What follows is a table of 9 crystals of space group P-4m2. The density, maximum zone-centre phonon frequency without LO shift and elastic constant C13 in it were calculated at the PBEsol level with GPAW 26.7.0.

```
crystal  density (g/cm³)  max. phonon at Γ, no LO shift (cm⁻¹)  C13 (GPa)
Ge3Pb                6.5                                   241         38
B2SbAs               5.8                                   675         67
Ga2SbAs              5.4                                   240         44
GaAlSb2              4.9                                   325         40
Al2SbAs              4.0                                   356         47
AlInP2               3.7                                   414         60
BeCuS2               3.7                                   578         80
Mg3HgS4              3.6                                   383         52
Al2SbP               3.5                                   385         51
```

Of all the entries, Ga2SbAs has the lowest maximum zone-centre phonon frequency without LO shift (240 cm⁻¹), while B2SbAs has the highest (675 cm⁻¹). Maximum zone-centre phonon frequency without LO shift and elastic constant C13 broadly move in the same direction in this set: a higher maximum zone-centre phonon frequency without LO shift tends to come with a higher elastic constant C13. For Ge3Pb and Ga2SbAs, the maximum zone-centre phonon frequency without LO shift is 241 cm⁻¹ and 240 cm⁻¹, and the elastic constant C13 is 38 GPa and 44 GPa. Here the crystal with the higher maximum zone-centre phonon frequency without LO shift has the lower elastic constant C13, against the tendency. Take B2SbAs 675 cm⁻¹, Al2SbAs 356 cm⁻¹, Ga2SbAs 240 cm⁻¹. Only one element changes, moving down the periodic table, and the maximum zone-centre phonon frequency without LO shift goes down at each step.